Here we give the work function and density of states near the Fermi level for 10 films with (10-10) faces. These are calculated values, obtained with LDA in SIESTA. Before these calculations, all structures were relaxed with a different method, PBE.

```
crystal         crystal structure                    film  work function (eV)  DOS within 0.2 eV of the Fermi level (states/eV per atom)
MnFeTe2(10-10)              P-3m1                   3.6 Å                4.71                                                       1.33
Ta2NbN3(10-10)              P-62c                  13.6 Å                4.55                                                       0.39
TaNb2N3(10-10)                  –  8 Å, Ta at the surface                3.78                                                       0.47
FeNi(10-10)                  R-3m                   4.4 Å                4.67                                                       1.21
YMgTl(10-10)                P-62m                  13.1 Å                3.15                                                       0.65
MnZnTe2(10-10)              P-3m1                   7.1 Å                5.04                                                       0.50
GaSe(10-10)             NiAs type                   6.5 Å                5.02                                                       0.35
MgAl(10-10)                  R-3m                   5.3 Å                3.74                                                       0.42
ZrHfC2(10-10)                R-3m                   5.7 Å                3.92                                                       0.64
ZrNb2N3(10-10)                  –  8 Å, Zr at the surface                3.03                                                       0.43
```

The density of states near the Fermi level ranges from 0.35 states/eV per atom for GaSe(10-10) to 1.33 states/eV per atom for MnFeTe2(10-10). No clear relation between work function and density of states near the Fermi level shows up in this table.